## Crystals with the cubic perovskite structure that contain oxygen and their calculated band gap, lattice parameter a and density

The table below lists the band gap, lattice parameter a and density of 14 crystals with the cubic perovskite structure that contain oxygen, as calculated with r2SCAN+rVV10 in the unnamed plane-wave code.

```
crystal  band gap (eV)  a (Å)  density (g/cm³)
HfPbO3            2.87  4.120             10.3
SnPbO3            2.33  4.063              9.3
NbPbO3            0.00  4.048              8.7
PbTiO3            1.90  3.924              8.3
SrTaO3            0.00  4.021              8.1
PbZrO3            2.84  4.148              8.1
SrPbO3            0.00  4.216              7.6
LaAlO3            3.99  3.777              6.6
TiSnO3            1.25  3.906              6.0
SrVO3             0.00  3.830              5.5
YAlO3             3.39  3.673              5.5
SrTiO3            2.27  3.897              5.1
TiGeO3            2.41  3.845              4.9
CaTiO3            2.33  3.844              4.0
```

- For most pairs of crystals in the table, the one whose lattice parameter a is larger also has the higher density.
- A counterexample appears with SrPbO3 and NbPbO3: with 4.216 Å against 4.048 Å, SrPbO3 has the larger lattice parameter a, and still its density is lower, at 7.6 g/cm³ compared with 8.7 g/cm³.
- Among all entries, SrPbO3 shows the largest lattice parameter a and YAlO3 the smallest lattice parameter a, with values of 4.216 Å and 3.673 Å respectively.
- A mean lattice parameter a of 4.087 Å is found for the 6 crystals that contain lead, and one of 3.849 Å for the remaining crystals.